The following table gathers 16 crystals of four elements. For each of them, the shear modulus and mean nearest-neighbour distance were obtained by calculation with SevenNet-0 in SevenNet.

| crystal | shear modulus (GPa) | mean nearest-neighbour distance (Å) |
|---|---|---|
| Na2PNO6 (Pm) | 6.2 | 1.5701 |
| SiGe2SnO8 (P1) | 17.4 | 1.7235 |
| Zn2CuGeO4 (R3m) | 19.5 | 1.9793 |
| LaLuTa2O8 (C2) | 56.6 | 1.9836 |
| Sc2TaNbO8 (Immm) | 78.5 | 2.0148 |
| Sc2AgGeN4 (P-6m2) | 36.5 | 2.0494 |
| TaNbCN (P3m1) | 82.4 | 2.1815 |
| Sc6AlInN8 (C2/m) | 112.0 | 2.1886 |
| Ba3TiTa2O9 (P-3m1) | 79.5 | 2.2068 |
| Ni3PtSiGe3 (Pm) | 31.0 | 2.3919 |
| NiPdSiGe (P2_1/m) | 25.9 | 2.3924 |
| Al5GaAs3P3 (P31m) | 33.6 | 2.4051 |
| TiMoSi2Ge2 (F222) | 45.1 | 2.5717 |
| Ca2MnFeSi2 (P-4m2) | 24.8 | 2.5760 |
| CoNiCu4Ag2 (P4/nmm) | 27.0 | 2.6096 |
| Ca3Ag3As2P (P-62m) | 22.0 | 2.8200 |

The largest mean nearest-neighbour distance in the table belongs to Ca3Ag3As2P (2.8200 Å), the smallest to Na2PNO6 (1.5701 Å). Between the shear modulus and the mean nearest-neighbour distance no clear relation can be seen in this table.